Films that contain silicon: minimum direct gap and ionisation energy

For 7 films that contain silicon, we calculated the minimum direct gap and ionisation energy with LAK, using VASP, and collect the results here. All crystal structures used here come from an earlier relaxation with PBEsol.

```
crystal,crystal structure,film,minimum direct gap (eV),ionisation energy (eV)
Si5Sn(010),Imm2,"11.9 Å, H-capped",1.120,4.512
SiSn(110),zinc blende,"12.7 Å, H-capped",1.538,4.715
SnSiO4(010),Cmmm,9.7 Å,2.064,7.292
Si3Sn(11-20),P3m1,"8.0 Å, H-capped",2.391,4.977
Si3N4(0001),P6_3/m,7.3 Å,2.503,6.022
SiGe(110),zinc blende,"3.9 Å, H-capped",2.713,5.241
Al2SiGeO7(010),Cm,11.8 Å,3.776,7.530
```

Crystals with a larger minimum direct gap tend to have a higher ionisation energy as well. Compare SiGe(110) and SnSiO4(010): SiGe(110) has the larger minimum direct gap, 2.713 eV against 2.064 eV, yet its ionisation energy of 5.241 eV is lower than the 7.292 eV found for SnSiO4(010). Taken as a group, the 4 crystals that contain tin have a mean minimum direct gap of 1.778 eV, while the others have one of 2.997 eV. In this set, the minimum direct gap is largest for Al2SiGeO7(010) (3.776 eV) and smallest for Si5Sn(010) (1.120 eV).